# Crystals of space group P3m1 that contain sulfur, calculated band gap and lattice parameter a

Calculated band gap and lattice parameter a of 10 crystals of space group P3m1 that contain sulfur (optB88-vdW, CP2K).

\begin{tabular}{lrr}
\hline
crystal & band gap (eV) & a (Å) \\
\hline
BaZrS3 & 1.21 & 4.5300 \\
BaHfS3 & 1.46 & 4.4873 \\
BaTiS3 & 0.67 & 4.3811 \\
ZrSnSe2S2 & 0.64 & 3.7893 \\
Zr2TeSeS2 & 0.00 & 3.7775 \\
NbSn3Se3S5 & 0.00 & 3.6636 \\
Nb4TeSe4S3 & 0.00 & 3.4760 \\
NbRe3Se3S5 & 0.00 & 3.3468 \\
NbW3Se3S5 & 0.00 & 3.2832 \\
W3MoSe2S6 & 0.56 & 3.2276 \\
\hline
\end{tabular}

In the series BaTiS3 0.67 eV, BaZrS3 1.21 eV, BaHfS3 1.46 eV, one element moves down its group and the band gap rises at each step. Where the band gap is larger, the lattice parameter a is mostly larger as well. Compared with Zr2TeSeS2, W3MoSe2S6 has the larger band gap (0.56 eV against 0.00 eV), yet its lattice parameter a of 3.2276 Å is smaller than the 3.7775 Å of Zr2TeSeS2.